# Reading a table of gap between filled and empty levels and maximum atomic spin moment for point defects in crystals that contain selenium

We calculated the gap between filled and empty levels and maximum atomic spin moment of 6 point defects in crystals that contain selenium with HSEsol, running the calculations in the unnamed plane-wave code. The table gathers the results. The geometry of each crystal comes from an earlier relaxation with rVV10, a separate method.

| crystal | crystal structure | defect | gap between filled and empty levels (eV) | max. spin moment of an atom (μB) |
|---|---|---|---|---|
| WMoSe2S2 | P3m1 | Mo-on-Se antisite (next to 3 Mo), −1.5% biaxial strain in the (0001) plane, cell of 24 atoms | 0.59 | 1.9 |
| WMoSe4 | P-6m2 | W-on-Se antisite (next to 3 Mo), cell of 24 atoms | 0.19 | 1.1 |
| GeSe | Pnma | Rh-doped, cell of 32 atoms | 0.70 | 0.6 |
| W3MoSe8 | Imm2 | In-doped, cell of 24 atoms | 0.15 | 0.4 |
| Mo2Te3Se | P3m1 | Bi-doped, cell of 36 atoms | 0.00 | 0.2 |
| GeSb2Te2Se2 | – | Bi-doped, sheet, cell of 28 atoms | 0.00 | 0.1 |

For maximum atomic spin moment, the table runs from 0.1 μB for Bi-doped GeSb2Te2Se2 up to 1.9 μB for the Mo-on-Se antisite in WMoSe2S2. Sort the rows by gap between filled and empty levels and the maximum atomic spin moment mostly climbs along with it, so a larger gap between filled and empty levels usually means a larger maximum atomic spin moment. Rh-doped GeSe and the Mo-on-Se antisite in WMoSe2S2 run against this tendency. Rh-doped GeSe has the larger gap between filled and empty levels of the two (0.70 eV and 0.59 eV), while its maximum atomic spin moment is smaller (0.6 μB and 1.9 μB). The 3 crystals that contain tungsten have a mean maximum atomic spin moment of 1.1 μB. For the others the mean is 0.3 μB.